Below are the maximum zone-centre phonon frequency without LO shift and degree of spin polarisation near the Fermi level of 7 crystals of three elements. None of these numbers are measured. They come from r2SCAN calculations done in VASP 6.6.1.

| crystal | max. phonon at Γ, no LO shift (cm⁻¹) | degree of spin polarisation (%) |
|---|---|---|
| Al4CoNi3 (P4/mmm) | 396.1 | 6 |
| Fe2PtSi (F-43m) | 265.9 | 11 |
| MnNi2Sb (Heusler) | 204.1 | 14 |
| GaFe2Pt (F-43m) | 224.6 | 34 |
| FeRu2Si (Heusler) | 301.3 | 74 |
| MnPtP (half-Heusler) | 222.7 | 77 |
| TiVO3 (cubic perovskite) | 658.2 | 100 |

At the top end of the degree of spin polarisation near the Fermi level column sits TiVO3 with 100 %. At the bottom end sits Al4CoNi3 with 6 %. Comparing the degree of spin polarisation near the Fermi level with the maximum zone-centre phonon frequency without LO shift across the table, no obvious trend shows up.